### Results on bulk modulus, density and mean nearest-neighbour distance for crystals of space group Pm-3m

This report covers 13 crystals of space group Pm-3m. Their bulk modulus, density and mean nearest-neighbour distance were obtained from r2SCAN calculations carried out in the unnamed plane-wave code and are given in the following table. It should be stated that the mean atomic mass follows from the formula alone and is not a calculated quantity.

```
crystal     mean atomic mass (u)  bulk modulus (GPa)  density (g/cm³)  mean nearest-neighbour distance (Å)
Ti3CdC                        54                 155            5.912                                 2.29
Ti4Fe8Sn3C                    63                 213            8.335                                 2.47
CaSn3Se4                      89                  53            5.462                                 3.00
Hf3InN4                       88                 237           12.208                                 2.29
K4I3Cl                        72                  13            2.840                                 3.47
Ca3VO4                        29                 130            3.833                                 2.34
Zr4Se3S                       79                 121            6.624                                 2.71
Lu4Se3S                      121                  97            9.419                                 2.77
Zn3CdO4                       47                 178            7.223                                 2.20
CeZr3O8                       45                 239            6.483                                 2.23
Si4Ge3Sn                      56                  84            4.935                                 2.66
La3ScN                        95                  57            5.678                                 2.81
Lu4SeS3                      109                 106            9.095                                 2.71
```

At the upper end of the range, K4I3Cl reaches a mean nearest-neighbour distance of 3.47 Å. At the lower end stands Zn3CdO4, with 2.20 Å. A higher bulk modulus is, for the most part, accompanied by a smaller mean nearest-neighbour distance. This does not hold for Ti4Fe8Sn3C and Ti3CdC. The bulk modulus is 213 GPa for Ti4Fe8Sn3C and 155 GPa for Ti3CdC, while the mean nearest-neighbour distance is 2.47 Å and 2.29 Å, so the mean nearest-neighbour distance of Ti4Fe8Sn3C is larger. A further exception is found for Hf3InN4 and Zn3CdO4. The bulk modulus of Hf3InN4 is higher (237 GPa against 178 GPa), yet its mean nearest-neighbour distance is larger than that of Zn3CdO4 (2.29 Å against 2.20 Å).